### Data set: density of states near the Fermi level and outward shift of the neighbours of point defects in crystals that contain tin

This table lists the density of states near the Fermi level and outward shift of the neighbours of 10 point defects in crystals that contain tin. We calculate all values with r2SCAN in VASP 6.6.1.

```
crystal,crystal structure,defect,DOS within 0.4 eV of the Fermi level (states/eV per atom),mean outward shift of neighbours (Å)
SiGeSn,P3m1,"Si vacancy (next to 3 Ge and 1 Sn), cell of 23 atoms",0.13,0.0
SiGe4Sn,P3m1,"Sn-on-Ge antisite (next to 3 Ge and 1 Sn), cell of 24 atoms",0.05,0.1
Si4Ge2SnC3,P3m1,"Ge vacancy (4-fold site), cell of 29 atoms",0.14,-0.4
Li2AgSn,Heusler,"Ag vacancy, cell of 31 atoms",0.31,0.0
Si5Ge4Sn3C4,P3m1,"Sn vacancy (next to 3 C), cell of 47 atoms",0.19,-0.2
Si5GeSn2,R3m,"Sn vacancy (site 1 of 2), cell of 31 atoms",0.11,-0.8
Si4GeSn3,P-43m,"Si-on-Ge antisite, cell of 32 atoms",0.02,0.0
Sn,diamond,"Sn vacancy, cell of 31 atoms",0.30,-0.5
Si7GeSn2,R3m,"Ge-on-Sn antisite (next to 1 Ge and 3 Si), cell of 30 atoms",0.06,-0.1
Ge3Sn,P3m1,"Sn-on-Ge antisite (site 5 of 6), cell of 32 atoms",0.16,0.1
```

The Si-on-Ge antisite in Si4GeSn3 shows the lowest density of states near the Fermi level (0.02 states/eV per atom), while the Ag vacancy in Li2AgSn shows the highest (0.31 states/eV per atom). Across these crystals, the outward shift of the neighbours and the density of states near the Fermi level do not relate in any obvious pattern. Averaged over the 7 crystals that contain silicon, the density of states near the Fermi level comes to 0.10 states/eV per atom. The other crystals give a mean of 0.26 states/eV per atom.